# Maximum gap near the Fermi level, outward shift of the neighbours and maximum shift of a host atom across point defects in crystals that contain tellurium

Here you will find 13 point defects in crystals that contain tellurium, each with its maximum gap near the Fermi level, outward shift of the neighbours and maximum shift of a host atom as calculated in VASP 6.6.1 at the PBEsol level.

```
crystal      crystal structure                                                                                               defect  max. gap near the Fermi level (eV)  mean outward shift of neighbours (Å)  max. shift of a host atom (Å)
Mg2ZnCdTe4                P3m1                                                                         Cd vacancy, cell of 31 atoms                               1.182                                  -0.3                            0.3
BiSb3Te5Se                   –                                                    Sb vacancy (site 2 of 3), sheet, cell of 19 atoms                               0.475                                   0.0                            1.5
BiSbTe2Se                    –                                             Se-on-Te antisite (site 1 of 4), sheet, cell of 20 atoms                               0.686                                   0.0                            0.1
Cd5Te3Se2                   Cm                                                    Se-on-Te antisite (site 2 of 3), cell of 30 atoms                               0.412                                  -0.1                            0.1
Mg3HgTe3S                 P3m1                                                                          S vacancy, cell of 31 atoms                               0.853                                  -0.1                            0.6
Cd2TeSe                    R3m                                                                  Cd-on-Te antisite, cell of 28 atoms                               0.850                                   0.0                            0.3
Y2TeO2                  I4/mmm                                                                         Te vacancy, cell of 24 atoms                               1.687                                   0.0                            0.2
ZnCdTe2                    R3m  Cd-on-Te antisite (next to 3 Cd and 1 Zn), −3% biaxial strain in the (0001) plane, cell of 28 atoms                               0.411                                  -0.2                            0.7
BiSb3Te2Se4                  –                                                    Se vacancy (site 1 of 4), sheet, cell of 19 atoms                               0.458                                   0.0                            0.1
MgZn2Cd3Te6               P3m1                                                           Te vacancy (site 6 of 6), cell of 35 atoms                               0.697                                  -0.5                            1.0
GeSb2Te4                     –                                                    Sb vacancy (site 1 of 2), sheet, cell of 27 atoms                               0.460                                  -0.1                            0.5
Sb4Te4SeS                    –                                                    Sb vacancy (site 2 of 4), sheet, cell of 19 atoms                               0.650                                   0.1                            0.3
MgCdTe2                    R3m  Cd-on-Te antisite (next to 3 Cd and 1 Mg), −2% biaxial strain in the (0001) plane, cell of 28 atoms                               0.760                                  -0.2                            0.8
```

Sorting the crystals by maximum gap near the Fermi level does not bring any clear order into the outward shift of the neighbours. The Te vacancy in Y2TeO2 has the largest maximum gap near the Fermi level in the table, at 1.687 eV, and the Cd-on-Te antisite in ZnCdTe2 the smallest, at 0.411 eV.